# Distance to the site's neighbours, change in volume per atom and maximum gap near the Fermi level of point defects in crystals that contain indium

This table covers 8 point defects in crystals that contain indium. For each crystal it gives the distance to the site's neighbours, change in volume per atom and maximum gap near the Fermi level. The values come from calculations with PBE, run in Quantum ESPRESSO 7.5.

| crystal | crystal structure | defect | mean distance to neighbours (Å) | change in volume (%) | max. gap near the Fermi level (eV) |
|---|---|---|---|---|---|
| GaInP2 | P3m1 | Pb-doped, cell of 36 atoms | 2.668 | 1.6 | 0.3 |
| Sc2InN3 | C2/m | 8.33% C | 2.298 | 0.9 | 0.9 |
| Al2InN3 | Cmc2_1 | 5.56% C | 1.984 | 1.0 | 1.3 |
| GaInN2 | R-3m | Mg-doped, cell of 28 atoms | 2.304 | -1.4 | 0.9 |
| Y3Sc2InN6 | P3m1 | 16.7% Ti | 2.232 | -1.2 | 0.4 |
| Y2ScInN4 | Pmmm | C-doped, cell of 32 atoms | 2.397 | 0.7 | 0.5 |
| In2O3 | R-3c | Sn-doped, cell of 30 atoms | 2.145 | 0.9 | 0.6 |
| Al3InN4 | Pm | Sn-doped, cell of 32 atoms | 2.117 | 0.8 | 1.9 |

In most cases, the crystal with the larger distance to the site's neighbours has the smaller maximum gap near the Fermi level. Compare Mg-doped GaInN2 with Y3Sc2InN6 with 16.7% Ti. The distance to the site's neighbours is larger for Mg-doped GaInN2 (2.304 Å against 2.232 Å). The maximum gap near the Fermi level is larger for Mg-doped GaInN2 (0.9 eV against 0.4 eV). This runs against the tendency. Sn-doped Al3InN4 has the largest maximum gap near the Fermi level in the table, at 1.9 eV. Pb-doped GaInP2 has the smallest, at 0.3 eV.